We calculated the minimum direct gaps of 17 crystals of space group R3 that contain oxygen with LDA, using SIESTA. The values are collected below. Structures come from an earlier relaxation with PBE. The mean atomic mass is not a calculated result. It follows from the formula.

| crystal | mean atomic mass (u) | minimum direct gap (eV) |
|---|---|---|
| NaLiTaNbO6 | 39.98 | 3.08 |
| Sc2SnPbO6 | 51.18 | 2.21 |
| BaZrFe2O6 | 43.62 | 0.84 |
| Li2TaNbO6 | 38.37 | 3.39 |
| CaSc2SnO6 | 34.47 | 3.38 |
| Sc2GeSnO6 | 37.72 | 2.12 |
| Ga3In3WO12 | 48.92 | 1.97 |
| Na2TaNbO6 | 41.58 | 2.54 |
| ScAlGa2O6 | 30.74 | 3.80 |
| TaNbAg2O6 | 58.56 | 1.95 |
| KLiTaNbO6 | 41.59 | 2.42 |
| TaNbH2O6 | 37.19 | 2.85 |
| SrSc2SnO6 | 39.22 | 3.09 |
| LiTaNbHO6 | 37.78 | 3.57 |
| BaSc2SnO6 | 44.19 | 2.82 |
| ZrFe2PbO6 | 50.61 | 0.80 |
| ZnCdSn2O6 | 51.12 | 1.06 |

There is a general tendency for the mean atomic mass to be lower in crystals where the minimum direct gap is larger. Compare Sc2SnPbO6 and BaZrFe2O6: the minimum direct gap of Sc2SnPbO6 is larger (2.21 eV against 0.84 eV), while its mean atomic mass of 51.18 u is higher than the 43.62 u of BaZrFe2O6. NaLiTaNbO6 and Sc2GeSnO6 form a further exception. NaLiTaNbO6's minimum direct gap is larger, at 3.08 eV against 2.12 eV, and still its mean atomic mass is higher: 39.98 u against 37.72 u for Sc2GeSnO6. At the two ends of the minimum direct gap range are ScAlGa2O6, with 3.80 eV, and ZrFe2PbO6, with 0.80 eV.